# Computed defect formation energy and maximum shift of a host atom of selected point defects in crystals that contain oxygen

Listed here are 10 point defects in crystals that contain oxygen with their defect formation energy and maximum shift of a host atom. I obtained every value from MACE-MPA-0+D3(BJ) calculations run in MACE 0.3.16.

```
crystal  crystal structure                                                                               defect  defect formation energy (eV)  max. shift of a host atom (Å)
Bi2SeO5               Aem2                                                     O interstitial, cell of 33 atoms                         −0.61                           0.47
ZrHfO4                  Pc                                                  Hf-on-Zr antisite, cell of 24 atoms                         −0.62                           0.03
Sr2PdO3               Immm                                                    Pd interstitial, cell of 31 atoms                          2.95                           0.57
Tl2O                     –                                                   O vacancy, sheet, cell of 35 atoms                          2.37                           0.07
MgZnO2                P3m1                                  O vacancy (next to 1 Mg and 3 Zn), cell of 31 atoms                          4.94                           0.23
Cu2O                 Pn-3m                                                          O vacancy, cell of 23 atoms                          2.16                           0.35
CsAgO               I4/mmm                                                          O vacancy, cell of 35 atoms                          3.29                           0.14
GeO2              P4_2/mnm                                                         Ge vacancy, cell of 23 atoms                          5.48                           0.08
LiTaO3                 R3c                                                         Li vacancy, cell of 39 atoms                          3.82                           0.10
Mg3ZnO4               Pmm2  O vacancy (site 1 of 4), +0.75% biaxial strain in the (010) plane, cell of 31 atoms                          5.99                           0.17
```

For these crystals, maximum shift of a host atom and defect formation energy appear unrelated. The O vacancy in Mg3ZnO4 has the highest defect formation energy in the table, at 5.99 eV, and the Hf-on-Zr antisite in ZrHfO4 the lowest, at −0.62 eV.